For 11 crystals that contain oxygen, the table gives maximum zone-centre phonon frequency without LO shift and density. Everything in it was computed with r2SCAN+rVV10 in the unnamed plane-wave code.

| crystal | max. phonon at Γ, no LO shift (cm⁻¹) | density (g/cm³) |
|---|---|---|
| TaAlPb2O6 (Fm-3m) | 843 | 10.0 |
| ZnPb3O4 (P4/mmm) | 580 | 9.2 |
| PbAs2Te2O2 (R-3m) | 347 | 7.2 |
| La2ZrPbO6 (R-3) | 655 | 6.9 |
| InOF (Fddd) | 620 | 6.6 |
| InCuO2 (P6_3/mmc) | 734 | 6.5 |
| ZnGe2SnO5 (P3m1) | 620 | 5.2 |
| Y2ScAlO6 (P-6m2) | 853 | 4.6 |
| Ti2CO2 (I4/mmm) | 750 | 3.7 |
| HgSO4 (F-43m) | 1130 | 3.3 |
| CrMoSO5 (Pm) | 1040 | 3.2 |

Crystals with a higher maximum zone-centre phonon frequency without LO shift mostly have a lower density, though not in every case. TaAlPb2O6 and ZnGe2SnO5 go against it. The maximum zone-centre phonon frequency without LO shift of TaAlPb2O6 is higher than that of ZnGe2SnO5 (843 cm⁻¹ and 620 cm⁻¹), but the density of TaAlPb2O6 is higher: 10.0 g/cm³ compared with 5.2 g/cm³.

Bear in mind that some of these crystals exist only on paper, and calculations like these don't show which ones can be made.